**Lattice parameter b, mean nearest-neighbour distance and lattice parameter c of crystals of space group Pmmm that contain tellurium**

This report covers 12 crystals of space group Pmmm that contain tellurium. Their lattice parameter b, mean nearest-neighbour distance and lattice parameter c were obtained from LDA calculations carried out with CP2K 2026.2.

<table>
<tr><th>crystal</th><th>b (Å)</th><th>mean nearest-neighbour distance (Å)</th><th>c (Å)</th></tr>
<tr><td>Mg3SiTe</td><td>4.91</td><td>2.6210</td><td>6.39</td></tr>
<tr><td>Hg3SiTe</td><td>5.23</td><td>2.7279</td><td>7.42</td></tr>
<tr><td>Cd3SiTe</td><td>5.30</td><td>2.7612</td><td>7.47</td></tr>
<tr><td>Ge4TeSeS2</td><td>5.53</td><td>2.7292</td><td>7.79</td></tr>
<tr><td>Cd4TeSeS2</td><td>5.62</td><td>2.7544</td><td>7.94</td></tr>
<tr><td>Cd4TeSe2S</td><td>5.68</td><td>2.7499</td><td>8.04</td></tr>
<tr><td>Cd2Ge2Te3Se</td><td>5.87</td><td>2.8794</td><td>8.25</td></tr>
<tr><td>Mg2Cd2Te3Se</td><td>5.89</td><td>2.8706</td><td>8.30</td></tr>
<tr><td>Cd2Hg2Te3Se</td><td>5.90</td><td>2.9060</td><td>8.35</td></tr>
<tr><td>Sn4TeSe2S</td><td>5.97</td><td>2.9135</td><td>8.35</td></tr>
<tr><td>Sn3PbTeSe2S</td><td>5.99</td><td>2.9227</td><td>8.40</td></tr>
<tr><td>Sn2Pb2TeSe2S</td><td>6.03</td><td>2.9462</td><td>8.46</td></tr>
</table>

The lattice parameter c spans the range from 6.39 Å for Mg3SiTe to 8.46 Å for Sn2Pb2TeSe2S. There is a tendency in the table: a larger lattice parameter b mostly comes with a larger lattice parameter c. A word of caution: whether each of these crystals can be made is not something these calculations show. Some exist only on paper.